For 15 crystals of four elements, the density, volume per atom and formation energy were calculated at the PBE level using VASP. The results are collected in the following table. The mean atomic mass is not a result of the calculations. It follows directly from the chemical formula.

| crystal | structure | mean atomic mass (u) | density (g/cm³) | volume per atom (Å³) | formation energy (eV/atom) |
|---|---|---|---|---|---|
| Rb2HfI5Cl | I4mm | 113.26 | 4.3 | 44.240 | -1.450 |
| ScGaAu2Se4 | P-3m1 | 103.06 | 6.6 | 25.801 | -0.656 |
| CaLa4HgSe8 | I-4 | 102.01 | 6.3 | 26.830 | -1.719 |
| Al2In3Sb4As | Cm | 96.04 | 4.9 | 32.299 | -0.155 |
| Ti3TaNb4Ru8 | P4mm | 94.05 | 10.1 | 15.441 | -0.428 |
| AlIn5As4P2 | Cm | 80.23 | 4.9 | 27.416 | -0.267 |
| YAlRu3Si | P6_3/mmc | 74.53 | 7.5 | 16.608 | -0.506 |
| ZnCd2SnO4 | P4mm | 59.11 | 6.3 | 15.580 | -0.944 |
| HfZnIn2O6 | P-6m2 | 56.95 | 7.1 | 13.240 | -1.909 |
| Ti2VWSi4 | Pmm2 | 55.36 | 6.3 | 14.477 | -0.351 |
| TiZnSeC | Pmm2 | 51.06 | 4.8 | 17.752 | -0.187 |
| Ti7TaSiC3 | Cm | 48.34 | 5.4 | 14.878 | -0.435 |
| Al3Ga3SbN5 | P3m1 | 40.16 | 4.8 | 13.780 | -0.634 |
| Ca2TiSnO6 | P4/mmm | 34.27 | 4.5 | 12.611 | -2.576 |
| Zr2TiSiO8 | Cmm2 | 32.20 | 4.8 | 11.140 | -3.031 |

The volume per atom is largest for Rb2HfI5Cl and smallest for Zr2TiSiO8, at 44.240 Å³ and 11.140 Å³ respectively. The mean atomic mass and the volume per atom tend to rise together: where the mean atomic mass is higher, the volume per atom is usually larger too. An exception: Ti3TaNb4Ru8 has a higher mean atomic mass than TiZnSeC (94.05 u and 51.06 u), but the volume per atom of Ti3TaNb4Ru8, 15.441 Å³, is smaller than that of TiZnSeC, 17.752 Å³.